Table of effective hole mass and minimum direct gap: crystals that contain antimony

This table holds calculated effective hole mass and minimum direct gap for 11 crystals that contain antimony. The calculations were done in VASP at the r2SCAN level. The crystal structures had been relaxed with PBEsol before these calculations.

```
crystal	hole mass (mₑ)	minimum direct gap (eV)
CsSbP2O8 (P-3)	2.423	3.866
LiSbTeO (R3m)	0.266	1.815
Al4Sb3P (Pmm2)	0.334	0.950
AlGaSbP (R3m)	0.169	0.859
Li3SbO4 (I4/mmm)	1.276	2.871
In3SbP2 (Imm2)	0.094	0.386
Al4Ga4SbP7 (Pm)	0.247	0.801
ScSbSe3 (R3m)	0.386	0.937
Rb3Sb2Cl9 (P321)	0.778	2.674
CsSb2Se4 (P-1)	0.568	1.459
Al8SbAs7 (Pm)	0.329	1.641
```

Crystals with a larger minimum direct gap mostly have a larger effective hole mass as well. Compare LiSbTeO with ScSbSe3. The minimum direct gap of LiSbTeO is larger (1.815 eV against 0.937 eV), while its effective hole mass is smaller (0.266 mₑ against 0.386 mₑ), contrary to the tendency. The largest effective hole mass in the table belongs to CsSbP2O8, at 2.423 mₑ. The smallest belongs to In3SbP2, at 0.094 mₑ. The mean effective hole mass is 1.322 mₑ for the 3 crystals that contain oxygen and 0.363 mₑ for all others.